# Interlayer binding energy and band gap of sheets that contain bismuth

The table lists interlayer binding energy and band gap for 12 sheets that contain bismuth, all calculated with rev-vdW-DF2 in VASP 6.6.1.

```
crystal                                 form  binding energy of the two layers (J/m²)  band gap (eV)
GeBi2Te4             turned 180°, Te over Bi                                    0.331           0.00
GeBiSbS4              turned 180°, S over Ge                                    0.316           0.00
GeBi2Te3Se              parallel, Te over Bi                                    0.304           0.00
GeBiSbTe4   turned 180°, Te over a deeper Te                                    0.343           0.00
GeBiSbSe4   turned 180°, Se over a deeper Se                                    0.321           0.00
Ge2BiSbSe5           turned 180°, Se over Sb                                    0.313           0.35
BiSbSe3     turned 180°, Se over a deeper Se                                    0.319           0.41
Bi2Te2Se                parallel, Te over Se                                    0.180           0.51
SnBiSbTe4               parallel, Te over Te                                    0.183           0.63
SnBiSbS4                  parallel, S over S                                    0.169           0.65
PbBi2Te4    turned 180°, Te over a deeper Te                                    0.314           0.66
Bi2S3                    parallel, S over Bi                                    0.264           0.85
```

With 0.343 J/m², GeBiSbTe4 has the highest interlayer binding energy in the table, while SnBiSbS4 has the lowest, 0.169 J/m². In most cases, the interlayer binding energy is lower where the band gap is larger. BiSbSe3 runs against this: its band gap is larger than that of GeBi2Te3Se (0.41 eV against 0.00 eV), yet its interlayer binding energy, 0.319 J/m², is higher than the 0.304 J/m² of GeBi2Te3Se. A mean interlayer binding energy of 0.321 J/m² belongs to the 6 crystals that contain germanium. For the remaining crystals it is 0.238 J/m².